Table of volume per atom, band gap and formation energy: crystals of space group I4_1/amd

The table below lists the volume per atom, band gap and formation energy of 13 crystals of space group I4_1/amd, all calculated with LAK in VASP.

| crystal | volume per atom (Å³) | band gap (eV) | formation energy (eV/atom) |
|---|---|---|---|
| LiAlO2 | 7.798 | 7.42 | -2.97 |
| HfSiO4 | 10.817 | 6.11 | -3.55 |
| ThSiO4 | 13.691 | 5.59 | -3.73 |
| NbBiO4 | 16.187 | 3.40 | -2.21 |
| HfSnO4 | 13.094 | 3.27 | -2.72 |
| CaZnO2 | 12.248 | 3.09 | -2.43 |
| BiVO4 | 14.714 | 3.06 | -2.21 |
| TiB2 | 8.599 | 0.00 | -1.06 |
| MoB2 | 8.846 | 0.00 | -0.26 |
| NbB2 | 9.379 | 0.00 | -0.72 |
| TaB2 | 9.290 | 0.00 | -0.62 |
| NaS4I | 30.385 | 0.00 | -0.16 |
| SbO2 | 15.546 | 0.00 | -1.32 |

There is a general tendency in the table for a higher formation energy to go with a smaller band gap, although it does not hold for every pair. Compare LiAlO2 and ThSiO4. Although LiAlO2 has the higher formation energy (-2.97 eV/atom, with -3.73 eV/atom for ThSiO4), its band gap is larger, at 7.42 eV against 5.59 eV. Taking only the 8 crystals that contain oxygen gives a mean band gap of 3.99 eV. The rest of the table gives 0.00 eV.